**Computed outward shift of the neighbours and gap between filled and empty levels of point defects in crystals that contain titanium**

We calculated the outward shift of the neighbours and gap between filled and empty levels of 7 point defects in crystals that contain titanium with PBEsol, using VASP, and collected the results in the table below.

```
crystal      crystal structure                                                                                       defect  mean outward shift of neighbours (Å)  gap between filled and empty levels (eV)
BaSr7Ti8O24              Pm-3m                                                    O vacancy (site 2 of 2), cell of 39 atoms                                   0.1                                      0.00
HfTiO4                   I-4m2                                                                 Hf vacancy, cell of 29 atoms                                   0.2                                      0.00
SrTiO3        cubic perovskite                                                                 Sr vacancy, cell of 34 atoms                                   0.1                                      0.00
TiSiC2                    P3m1  Ti-on-Si antisite (site 2 of 2), −1.5% biaxial strain in the (0001) plane, cell of 32 atoms                                   0.1                                      1.02
TiP2S6                    Fdd2                                                    S vacancy (site 2 of 3), cell of 35 atoms                                  -0.3                                      1.15
TiSi4C5                    R3m                                                          Si-on-Ti antisite, cell of 40 atoms                                  -0.1                                      1.30
TiSnPb2O6                 P4mm                                           Sn-on-Pb antisite (12-fold site), cell of 30 atoms                                   0.0                                      1.32
```

On the whole, the gap between filled and empty levels goes down as the outward shift of the neighbours goes up: where the outward shift of the neighbours is larger, the gap between filled and empty levels is mostly smaller. The trend does not hold for the Sn-on-Pb antisite in TiSnPb2O6 and the S vacancy in TiP2S6. The outward shift of the neighbours is 0.0 Å for the Sn-on-Pb antisite in TiSnPb2O6 and -0.3 Å for the S vacancy in TiP2S6, while the gap between filled and empty levels is 1.32 eV for the Sn-on-Pb antisite in TiSnPb2O6, which is larger than the 1.15 eV of the S vacancy in TiP2S6. If we take only the 4 crystals that contain oxygen, the mean outward shift of the neighbours is 0.1 Å. For the rest it is -0.1 Å. Of all the crystals listed, the Hf vacancy in HfTiO4 has the largest outward shift of the neighbours at 0.2 Å, while the S vacancy in TiP2S6 has the smallest at -0.3 Å.